**Table of change in volume per atom, density of states near the Fermi level and distance to the site's neighbours for point defects in crystals that contain sulfur**

The table below lists change in volume per atom, density of states near the Fermi level and distance to the site's neighbours for 10 point defects in crystals that contain sulfur. All values were calculated with rev-vdW-DF2 in VASP 6.6.1.

\begin{tabular}{lrrrrr}
\hline
crystal & crystal structure & defect & change in volume (\%) & DOS within 0.4 eV of the Fermi level (states/eV per atom) & mean distance to neighbours (Å) \\
\hline
Nb2WMoS8 & Pmm2 & 25\% Bi & 4.05 & 0.43 & 2.667 \\
NbS2 & R3m & 25\% Sb & 6.78 & 0.46 & 2.676 \\
TaWSe2S2 & P3m1 & 12.5\% P & -0.08 & 0.48 & 2.427 \\
W3MoTe6S2 & Pm & 16.7\% Cl & -2.85 & 0.28 & 2.673 \\
TaSnSeS3 & Pm & Ga-doped, cell of 24 atoms & -1.84 & 0.30 & 2.581 \\
Pt5Se3S7 & P3m1 & 20\% Fe & -2.08 & 0.35 & 2.378 \\
GaIn2SeS3 & P3m1 & Sb-doped, cell of 28 atoms & 0.95 & 0.36 & 2.777 \\
Pt4Se5S3 & P3m1 & Fe-doped, cell of 36 atoms & -2.17 & 0.28 & 2.400 \\
TiMoS4 & P-6m2 & Bi-doped, cell of 24 atoms & 5.85 & 0.46 & 2.664 \\
NbWTe2S2 & P-6m2 & Re-doped, cell of 24 atoms & 0.36 & 0.64 & 2.432 \\
\hline
\end{tabular}

The largest change in volume per atom belongs to NbS2 with 25% Sb, with 6.78 %. The smallest belongs to W3MoTe6S2 with 16.7% Cl, with -2.85 %. Crystals with a higher density of states near the Fermi level mostly have a larger change in volume per atom as well. It is a tendency, not a strict rule. TaWSe2S2 with 12.5% P is one case that doesn't fit. Its density of states near the Fermi level of 0.48 states/eV per atom is higher than the 0.43 states/eV per atom of Nb2WMoS8 with 25% Bi. Its change in volume per atom of -0.08 % is smaller than the 4.05 % of Nb2WMoS8 with 25% Bi. Re-doped NbWTe2S2 and NbS2 with 25% Sb also go against the tendency. With 0.64 states/eV per atom against 0.46 states/eV per atom, Re-doped NbWTe2S2 has the higher density of states near the Fermi level. Its change in volume per atom of 0.36 % is still smaller than the 6.78 % of NbS2 with 25% Sb. 3 crystals in the table contain niobium. Their mean change in volume per atom is 3.73 %, against -0.32 % for the others.